Band gap, surface energy relative to the bulk and H2 and ionisation energy of films that contain tin

The following table covers 11 films that contain tin. Their band gap, surface energy relative to the bulk and H2 and ionisation energy are not measured values but results of PBEsol calculations that I carried out with GPAW 26.7.0.

| crystal | crystal structure | film | band gap (eV) | surface energy against bulk and H2 (J/m²) | ionisation energy (eV) |
|---|---|---|---|---|---|
| SiSn3(11-20) | P3m1 | 6.6 Å, H-capped | 1.6 | 0.33 | 5.0 |
| Si2Ge3Sn(100) | Pmn2_1 | 4.0 Å, H-capped | 1.9 | 0.27 | 5.0 |
| GeSn(100) | Pmma | 4.3 Å, H-capped | 1.4 | 0.37 | 4.9 |
| Si3Sn(100) | Pmn2_1 | 4.0 Å, H-capped | 1.9 | 0.21 | 5.0 |
| Ge3Sn(11-20) | P3m1 | 8.3 Å, H-capped | 1.1 | 0.35 | 4.6 |
| SnC(10-10) | P6_3mc | 6.2 Å, H-capped | 2.1 | -0.17 | 4.6 |
| Si5Sn(11-20) | P3m1 | 4.0 Å, H-capped | 2.0 | 0.15 | 5.0 |
| Si3GeSn2(100) | I-4m2 | 6.2 Å, H-capped | 1.0 | 0.27 | 4.6 |
| Ge2Sn(11-20) | P3m1 | 8.5 Å, H-capped | 0.7 | 0.37 | 4.5 |
| SiSn(100) | Pmm2 | 6.3 Å, H-capped | 1.3 | 0.26 | 4.7 |
| SiGe2Sn(11-20) | R3m | 6.2 Å, H-capped | 1.3 | 0.27 | 4.7 |

Crystals with a higher surface energy relative to the bulk and H2 mostly have a smaller band gap. The tendency does not hold for GeSn(100) and Si3GeSn2(100). The surface energy relative to the bulk and H2 is 0.37 J/m² for GeSn(100) and 0.27 J/m² for Si3GeSn2(100), so it is higher for GeSn(100), whereas the band gap of GeSn(100) (1.4 eV) is larger than that of Si3GeSn2(100) (1.0 eV). The mean surface energy relative to the bulk and H2 is 0.32 J/m² for the 6 crystals that contain germanium and 0.16 J/m² for the others.